For this part of the report, 6 films with (110) faces were calculated with r2SCAN in GPAW, and their work function, surface energy, density of states near the Fermi level and band gap are given in the table.

```
crystal       crystal structure   film  work function (eV)  surface energy (J/m²)  DOS within 0.2 eV of the Fermi level (states/eV per atom)  band gap (eV)
V2RuMo(110)             Heusler  4.2 Å                4.52                   2.84                                                      0.993           0.00
TiRu(110)             CsCl type  6.5 Å                4.61                   2.78                                                      0.659           0.00
ScInAu2(110)            Heusler  4.7 Å                4.20                   0.98                                                      0.646           0.00
NiRu(110)                P4/mmm  7.2 Å                4.98                   2.80                                                      1.606           0.00
TiNbC2(110)              P4/mmm  8.8 Å                3.83                   1.55                                                      0.243           0.00
Si3C(110)                  Imm2  9.7 Å                4.67                   1.58                                                      0.148           0.00
```

I found that a higher surface energy usually went together with a higher density of states near the Fermi level. Si3C(110) and ScInAu2(110) went against this. With 1.58 J/m², Si3C(110) had a higher surface energy than ScInAu2(110), which had 0.98 J/m². Even so, the density of states near the Fermi level of Si3C(110), 0.148 states/eV per atom, was lower than that of ScInAu2(110), 0.646 states/eV per atom. The surface energy ranged from 0.98 J/m² for ScInAu2(110) to 2.84 J/m² for V2RuMo(110). With a surface energy of 2.78 J/m², TiRu(110) was almost level with NiRu(110), which had 2.80 J/m². The density of states near the Fermi level of the two, however, was 0.659 states/eV per atom and 1.606 states/eV per atom, a clear difference.